A comparison of mean nearest-neighbour distance, minimum optical phonon frequency, maximum zone-centre phonon frequency without LO shift and density across crystals of space group Imm2

Calculations with PBEsol in the unnamed plane-wave code provide the mean nearest-neighbour distance, minimum optical phonon frequency, maximum zone-centre phonon frequency without LO shift and density of 14 crystals of space group Imm2, which are set out in the table below.

| crystal | mean nearest-neighbour distance (Å) | min. optical phonon at Γ (cm⁻¹) | max. phonon at Γ, no LO shift (cm⁻¹) | density (g/cm³) |
|---|---|---|---|---|
| GaIn2Bi3 | 2.80 | 25.17 | 170 | 7.167 |
| Cd3Te2Se | 2.70 | 35.05 | 179 | 5.801 |
| GeSb2Te3Se | 2.78 | -80.89 | 195 | 6.147 |
| Ga2Te3 | 2.60 | 22.72 | 223 | 5.662 |
| Al2Ga3Sb5 | 2.65 | 47.26 | 315 | 5.028 |
| Sr2Ca2Bi2O | 2.77 | 48.81 | 325 | 5.724 |
| Ga5SbAs2P2 | 2.43 | 49.24 | 346 | 4.997 |
| Al2Ga3As5 | 2.45 | 63.52 | 359 | 4.657 |
| Ga3AsP2 | 2.37 | 84.18 | 370 | 4.580 |
| Al3SbAsP | 2.47 | 69.12 | 400 | 3.569 |
| AlIn2P3 | 2.42 | 66.95 | 418 | 4.104 |
| ScGa2InS6 | 2.39 | -149.57 | 427 | 3.870 |
| Al2Ga3P5 | 2.36 | 83.46 | 444 | 3.426 |
| Al2Ga3N5 | 1.91 | 131.00 | 744 | 5.024 |

On the whole, crystals with a larger mean nearest-neighbour distance tend to have a lower maximum zone-centre phonon frequency without LO shift, although the tendency is not without exceptions. An exception can be seen in Sr2Ca2Bi2O compared with Ga2Te3, since Sr2Ca2Bi2O has a larger mean nearest-neighbour distance (2.77 Å as opposed to 2.60 Å) but a higher maximum zone-centre phonon frequency without LO shift (325 cm⁻¹ as opposed to 223 cm⁻¹). Of all the crystals listed, Al2Ga3N5 shows the highest maximum zone-centre phonon frequency without LO shift (744 cm⁻¹), while the lowest maximum zone-centre phonon frequency without LO shift belongs to GaIn2Bi3 (170 cm⁻¹).

Where the table of phonon frequencies contains a negative value, this stands for an imaginary frequency. A structure with such a mode is not stable in the form in which it was calculated.